### Crystals that contain rhodium compared by density of states near the Fermi level and mean nearest-neighbour distance

Calculated values only: density of states near the Fermi level and mean nearest-neighbour distance of 9 crystals that contain rhodium, obtained with ABINIT 10.8.3 at the PBE level.

| crystal | DOS within 0.2 eV of the Fermi level (states/eV per atom) | mean nearest-neighbour distance (Å) |
|---|---|---|
| BaRh2B2 (I4/mmm) | 0.25 | 2.3826 |
| AlRh (CsCl type) | 0.29 | 2.5994 |
| Al3Ni2Rh (P4/mmm) | 0.39 | 2.5278 |
| Al3Co2Rh (P4/mmm) | 0.39 | 2.4999 |
| Al2Rh (P4/mmm) | 0.42 | 2.5523 |
| Al4Pt3Rh (R3) | 0.46 | 2.5775 |
| Co2RhW (P4/mmm) | 0.62 | 2.6033 |
| TaCo2Rh (P4/mmm) | 0.86 | 2.6331 |
| TiRh (P4/mmm) | 1.26 | 2.7041 |

Of all entries, TiRh has the highest density of states near the Fermi level (1.26 states/eV per atom) and BaRh2B2 the lowest (0.25 states/eV per atom). Sorting by density of states near the Fermi level puts the crystals roughly, but not strictly, in order of rising mean nearest-neighbour distance. Al2Rh and AlRh go against this: Al2Rh has the higher density of states near the Fermi level (0.42 states/eV per atom against 0.29 states/eV per atom), yet its mean nearest-neighbour distance is smaller, 2.5523 Å against 2.5994 Å.